Computed mean nearest-neighbour distance and density for crystals of three elements

We used Quantum ESPRESSO with PBEsol to calculate the mean nearest-neighbour distance and density of 16 crystals of three elements. The table shows the values.

```
crystal,structure,mean nearest-neighbour distance (Å),density (g/cm³)
W3MoO12,I4mm,1.82,6.293
NaBCl4,Cmcm,2.03,2.002
ZnHF,half-Heusler,2.11,4.883
RbAuO,I4/mmm,2.29,7.011
CoNi3Si8,C2/m,2.30,4.976
SrCd3F8,Pm-3m,2.36,5.806
Ca2BrF3,R3m,2.37,3.437
FeCo3Pt4,P-4m2,2.57,16.149
TiAlRu2,Heusler,2.61,8.415
Cu2HgI4,I-42m,2.61,6.271
TaNb2Ru9,P-3m1,2.72,12.377
ScAl2Ni,P4/mmm,2.74,4.282
CsVBr3,P6_3/mmc,2.82,4.592
ScAuTe2,P-3m1,2.92,8.319
Ba3SbN,Pm-3m,2.95,5.622
Ca3La3Sn2,Pmmm,3.47,5.251
```

Of all entries, Ca3La3Sn2 has the largest mean nearest-neighbour distance (3.47 Å). W3MoO12 has the smallest (1.82 Å). Across the table, the density does not predict the mean nearest-neighbour distance in any clear way. The density of W3MoO12 (6.293 g/cm³) is close to that of Cu2HgI4 (6.271 g/cm³). The mean nearest-neighbour distance, however, is 1.82 Å for W3MoO12 and 2.61 Å for Cu2HgI4.